## Computed densities of states near the Fermi level for crystals that contain tin

We calculated the densities of states near the Fermi level of 16 crystals that contain tin with r2SCAN, using GPAW 26.7.0, and collected the results in the table below. The mean atomic mass comes straight from the formula, not from the calculations.

| crystal | structure | DOS within 0.2 eV of the Fermi level (states/eV per atom) | mean atomic mass (u) |
|---|---|---|---|
| AuSn | NiAs type | 0.308 | 157.8 |
| Sn3Sb | I-42d | 0.446 | 119.5 |
| Cd2SnTe2Se | P-3m1 | 0.146 | 113.0 |
| Ag3Pd3Sn2 | R3m | 0.310 | 110.0 |
| GeSn | I-4m2 | 0.072 | 95.7 |
| Cu3Ag3Sn2 | R3m | 0.214 | 94.0 |
| Ni3Ag3Sn2 | P4mm | 0.545 | 92.1 |
| HfTi5Sn4 | P4/m | 0.840 | 89.3 |
| NiCu4AgSn2 | Pm | 0.330 | 82.3 |
| NbW2Si5Sn | Cm | 0.278 | 80.0 |
| CdSn3S4 | Pm-3m | 0.132 | 74.6 |
| Si4GeSn3 | Cmm2 | 0.016 | 67.6 |
| SnC | Pmma | 0.312 | 65.4 |
| In2CuSnO6 | P-6m2 | 0.090 | 50.8 |
| SrNb2SnO6 | P4/mmm | 0.341 | 48.8 |
| Cu2SnO4 | I-42m | 0.321 | 44.3 |

The range of density of states near the Fermi level runs from 0.016 states/eV per atom for Si4GeSn3 up to 0.840 states/eV per atom for HfTi5Sn4. The mean atomic mass does not follow the density of states near the Fermi level in any clear way. AuSn and Ag3Pd3Sn2 are almost level in density of states near the Fermi level, at 0.308 states/eV per atom and 0.310 states/eV per atom. In mean atomic mass they are well apart, at 157.8 u and 110.0 u.